Calculated Young's modulus, elastic constant C44 and Poisson's ratio of crystals of four elements

Each of the 16 crystals of four elements in the table was calculated with GFN1-xTB in tblite, and the rows give the resulting Young's modulus, elastic constant C44 and Poisson's ratio.

```
crystal     structure  Young's modulus (GPa)  C44 (GPa)  Poisson's ratio
Si4GePbN8       F-43m                 324.63      151.7           0.2122
TiSi4GeN8       F-43m                 322.94      145.4           0.2281
HfTi3CN3         P4mm                 307.24      107.0           0.2730
TiSi8SnC10        R3m                 277.06       80.0           0.2634
AlB5As2P4        P3m1                 210.07       67.1           0.2269
Si3Ge3SnC        P3m1                  87.27       27.6           0.3281
MgGa4CdO8       F-43m                  83.93       46.7           0.3482
AlGa4As4P         R3m                  79.07       27.3           0.2772
AlGa4As4N       I-4m2                  77.83       35.6           0.2978
Ga4SbAs2P       I-42m                  75.55       37.5           0.2889
TaW2MoS8        P-6m2                  74.60        7.9           0.2944
Ga2InBAs4        P3m1                  70.80       22.8           0.3383
Ga5SbAs3P         R3m                  67.91       24.7           0.3066
Si3Ge4Sn2C        R3m                  67.77       16.3           0.3627
Al2Ga4As5N       P3m1                  66.42       21.7           0.3285
NbWMo2S8         P3m1                  59.82        4.4           0.3219
```

The Young's modulus spans from 59.82 GPa for NbWMo2S8 to 324.63 GPa for Si4GePbN8. In most pairs of crystals, the one with the higher elastic constant C44 also has the higher Young's modulus.

Ga4SbAs2P and Si3Ge3SnC go against this tendency: Ga4SbAs2P has the higher elastic constant C44 (37.5 GPa against 27.6 GPa), yet its Young's modulus is lower, 75.55 GPa against 87.27 GPa. The tendency is broken by Ga5SbAs3P and TaW2MoS8 as well. Here the higher elastic constant C44 belongs to Ga5SbAs3P, 24.7 GPa as opposed to 7.9 GPa, whereas the Young's modulus is lower for Ga5SbAs3P (67.91 GPa) than for TaW2MoS8 (74.60 GPa). The 3 crystals that contain titanium have a mean Young's modulus of 302.41 GPa, the others one of 103.51 GPa.

These results say nothing about whether every crystal listed can be made. Some are known only from calculations.